Computed electron affinity, ionisation energy and band gap for a set of films that contain aluminium

For 12 films that contain aluminium, the electron affinity, ionisation energy and band gap given below were obtained from r2SCAN+D3(BJ) calculations performed with VASP 6.6.1. All structures used here were relaxed beforehand with PBE.

```
crystal           crystal structure    film  electron affinity (eV)  ionisation energy (eV)  band gap (eV)
Al2CS(11-20)                    R3m  10.4 Å                    3.67                   4.901           1.23
AlIn2AsP2(11-20)               P3m1   4.2 Å                    3.58                   5.748           2.17
AlAs(10-10)                wurtzite   7.0 Å                    3.75                   5.662           1.91
AlGa4Sb5(11-20)                 R3m   4.4 Å                    3.87                   5.109           1.24
AlCuS2(110)                   I-42d   5.7 Å                    4.55                   5.871           1.32
Al4SbAsP2(11-20)                R3m   4.1 Å                    3.66                   5.884           2.22
Al2Ga3P5(11-20)                 R3m   7.8 Å                    4.18                   5.789           1.61
Al2TeC(11-20)                   R3m  11.0 Å                    3.85                   4.733           0.88
AlInSbP(11-20)                 P3m1   8.5 Å                    3.93                   5.066           1.14
Al3AsP2(100)                  I-4m2   3.9 Å                    3.66                   6.051           2.39
Al2GaAs2N(100)                 Imm2   5.7 Å                    4.50                   5.417           0.91
AlBSbAs(11-20)                  R3m   3.9 Å                    3.97                   5.511           1.54
```

There is a tendency for the ionisation energy to increase along with the band gap: crystals with a larger band gap mostly have a higher ionisation energy. One departure from the trend involves AlAs(10-10) and AlCuS2(110): AlAs(10-10) has the larger band gap of the two (1.91 eV versus 1.32 eV) but the lower ionisation energy (5.662 eV versus 5.871 eV). The 6 crystals that contain arsenic have a mean ionisation energy of 5.712 eV, compared with 5.245 eV for the remainder. The ionisation energy ranges from 4.733 eV for Al2TeC(11-20) to 6.051 eV for Al3AsP2(100).